## Band gap, density and volume per atom for a set of crystals that contain phosphorus

This table records the band gap, density and volume per atom calculated for 10 crystals that contain phosphorus. VASP 6.6.1 was used with LDA throughout.

| crystal | structure | band gap (eV) | density (g/cm³) | volume per atom (Å³) |
|---|---|---|---|---|
| TaWMoP3 | Amm2 | 0.0 | 10.584 | 14.48 |
| LiCo6P4 | P-6m2 | 0.0 | 6.888 | 10.62 |
| Li2PCl5 | I4/m | 0.5 | 2.408 | 19.14 |
| Zn2PCl | P3m1 | 0.0 | 3.922 | 20.87 |
| MnCuP | Pnma | 0.0 | 7.524 | 10.99 |
| CaCuP | P6_3/mmc | 0.0 | 4.306 | 17.30 |
| TiTaP2 | P4/mmm | 0.0 | 7.955 | 15.17 |
| GaInAsP | Pm | 0.4 | 5.171 | 23.32 |
| TaNbP2 | Pc | 0.0 | 9.099 | 15.32 |
| AlPS4 | P-42c | 2.2 | 2.310 | 22.31 |

In most cases, a larger volume per atom went with a larger band gap. The tendency did not hold for Zn2PCl and Li2PCl5. Zn2PCl had a volume per atom of 20.87 Å³ and a band gap of 0.0 eV, while Li2PCl5 had 19.14 Å³ and 0.5 eV, so the larger volume per atom came with the smaller band gap. The largest volume per atom in the table, 23.32 Å³, was found for GaInAsP. The smallest, 10.62 Å³, was found for LiCo6P4.